## Calculated values of longitudinal speed of sound and elastic constant C12 for a set of crystals that contain hydrogen

This table collects 8 crystals that contain hydrogen. Their longitudinal speed of sound and elastic constant C12 were calculated with SIESTA at the WC level.

\begin{tabular}{lrr}
\hline
crystal & longitudinal speed of sound (km/s) & C12 (GPa) \\
\hline
KH (rock salt) & 4.4 & 6.3 \\
NbH2 (fluorite) & 6.7 & 143.8 \\
VH2 (fluorite) & 8.2 & 133.1 \\
LiH (rock salt) & 11.0 & 11.4 \\
CsH (rock salt) & 2.4 & 2.4 \\
Li4AsH (I4\_1/a) & 4.9 & 23.4 \\
RbH (rock salt) & 2.8 & 3.2 \\
NaH (rock salt) & 6.0 & 12.6 \\
\hline
\end{tabular}

Looking at elastic constant C12 and longitudinal speed of sound side by side, most crystals with a higher elastic constant C12 also show a higher longitudinal speed of sound. The trend does not hold for NbH2 and LiH. NbH2 has a higher elastic constant C12 than LiH (143.8 GPa and 11.4 GPa). Its longitudinal speed of sound of 6.7 km/s is still lower than the 11.0 km/s of LiH. Take LiH 11.0 km/s, NaH 6.0 km/s, KH 4.4 km/s, RbH 2.8 km/s, CsH 2.4 km/s: a single element moves down its group from one entry to the next, and the longitudinal speed of sound goes down every time. If you sort by longitudinal speed of sound, LiH comes out on top with 11.0 km/s, while CsH sits at the bottom with 2.4 km/s.